**Arsenic-doped crystals: substitution energy and maximum gap near the Fermi level**

I ran optB88-vdW calculations in CP2K for 8 arsenic-doped crystals. The table gives the resulting substitution energy and maximum gap near the Fermi level for each of them.

```
crystal,crystal structure,defect,substitution energy (eV),max. gap near the Fermi level (eV)
Sr2Ca2BiSbO,I4mm,"As-doped, cell of 35 atoms",-0.69,0.9
Hf3Se5S,–,"As-doped, sheet, cell of 36 atoms",2.72,0.6
WMoTeSe3,Cm,"As-doped, cell of 24 atoms",1.38,0.6
Si5Ge,C2/m,"As-doped, cell of 24 atoms",0.54,0.5
WTe2,P6_3/mmc,"As-doped, cell of 24 atoms",0.56,0.5
Bi2Te3,R-3m,"As-doped, cell of 35 atoms",1.06,0.4
Sb2TeSe2,R3m,"As-doped, cell of 35 atoms",1.16,0.3
WTeS,P-3m1,"As-doped, −2.25% biaxial strain in the (0001) plane, cell of 24 atoms",-0.29,0.3
```

I find no clear connection between maximum gap near the Fermi level and substitution energy among these crystals. A mean maximum gap near the Fermi level of 0.4 eV holds for the 5 crystals that contain tellurium, and one of 0.7 eV for all others. The defect energies are for neutral defects, with atoms exchanged with the pure elements.